**The maximum shift of a host atom, gap between filled and empty levels and outward shift of the neighbours of selenium vacancies**

For 15 selenium vacancies, the table gives the maximum shift of a host atom, gap between filled and empty levels and outward shift of the neighbours as calculated with PBE. The calculations were run in Quantum ESPRESSO.

\begin{tabular}{lrrrrr}
\hline
crystal & crystal structure & defect & max. shift of a host atom (Å) & gap between filled and empty levels (eV) & mean outward shift of neighbours (Å) \\
\hline
Hg2SeS & P3m1 & Se vacancy, −0.75\% biaxial strain in the (0001) plane, cell of 35 atoms & 0.56 & 0.000 & 0.523 \\
ZrSeS & Imma & Se vacancy, cell of 23 atoms & 0.38 & 0.000 & 0.333 \\
NaCrSe2 & R-3m & Se vacancy, cell of 27 atoms & 0.15 & 0.000 & 0.152 \\
Sc2TeSe2 & – & Se vacancy (6-fold site), sheet, cell of 34 atoms & 0.08 & 0.414 & 0.047 \\
Bi2SeO2 & I4/mmm & Se vacancy, cell of 24 atoms & 0.05 & 0.000 & 0.012 \\
Zn4Te2SeS & Amm2 & Se vacancy, cell of 31 atoms & 0.82 & 1.058 & -0.017 \\
PbSe & rock salt & Se vacancy, cell of 31 atoms & 0.06 & 0.000 & -0.060 \\
ZnCdSe2 & Pmc2\_1 & Se vacancy (site 2 of 2), cell of 31 atoms & 0.73 & 1.098 & -0.078 \\
CdHgTeSe & Pmm2 & Se vacancy, cell of 31 atoms & 2.22 & 0.310 & -0.088 \\
Pd2TeSe3 & P2\_1 & Se vacancy (site 2 of 3), cell of 23 atoms & 0.67 & 0.320 & -0.096 \\
Zn2SeS & P-4m2 & Se vacancy, +3\% biaxial strain in the (001) plane, cell of 31 atoms & 0.74 & 1.615 & -0.124 \\
Cd6Se5S & Cm & Se vacancy (site 2 of 5), cell of 23 atoms & 0.87 & 0.827 & -0.146 \\
Cd2SeS & P-4m2 & Se vacancy, cell of 31 atoms & 0.73 & 1.071 & -0.151 \\
ZnHgSeS & R3m & Se vacancy, cell of 27 atoms & 2.15 & 0.778 & -0.180 \\
TaCu3Se4 & P-43m & Se vacancy, cell of 31 atoms & 0.33 & 1.334 & -0.210 \\
\hline
\end{tabular}

The outward shift of the neighbours ranges from -0.210 Å for the Se vacancy in TaCu3Se4 to 0.523 Å for the Se vacancy in Hg2SeS. In this table, a larger gap between filled and empty levels mostly goes along with a smaller outward shift of the neighbours.

This does not hold for the Se vacancy in Zn4Te2SeS and the Se vacancy in Pd2TeSe3. Although the Se vacancy in Zn4Te2SeS has the larger gap between filled and empty levels of the two (1.058 eV against 0.320 eV), its outward shift of the neighbours is larger, at -0.017 Å against -0.096 Å. A further exception concerns the Se vacancy in ZnCdSe2 and the Se vacancy in ZnHgSeS. The Se vacancy in ZnCdSe2 has the larger gap between filled and empty levels of the two (1.098 eV against 0.778 eV), yet its outward shift of the neighbours of -0.078 Å is larger than the -0.180 Å of the Se vacancy in ZnHgSeS.